The values in the table were obtained from MS2 calculations in VASP and cover the Fermi velocity and density of states near the Fermi level of 6 crystals that contain nickel. The crystal structures had been relaxed beforehand with PBE.

\begin{tabular}{lrr}
\hline
crystal & mean Fermi velocity (×10⁵ m/s) & DOS within 0.2 eV of the Fermi level (states/eV per atom) \\
\hline
Ni2AuIr (Pmmm) & 3.08 & 1.010 \\
Ni2BrN (P3m1) & 2.34 & 0.970 \\
FeNi3 (Cu3Au type) & 3.80 & 0.612 \\
MnGaNiSn (F-43m) & 5.45 & 0.369 \\
NiHgAsBr (P3m1) & 5.75 & 0.314 \\
Al2CoNi (P4/mmm) & 7.18 & 0.274 \\
\hline
\end{tabular}

- On the whole, the Fermi velocity was lower where the density of states near the Fermi level was higher, although the tendency was not strict.
- Against this tendency, Ni2AuIr had a higher density of states near the Fermi level than Ni2BrN (1.010 states/eV per atom against 0.970 states/eV per atom) but a Fermi velocity that was higher (3.08 ×10⁵ m/s against 2.34 ×10⁵ m/s).
- Al2CoNi gave the highest Fermi velocity of all the crystals listed (7.18 ×10⁵ m/s), and Ni2BrN gave the lowest Fermi velocity (2.34 ×10⁵ m/s).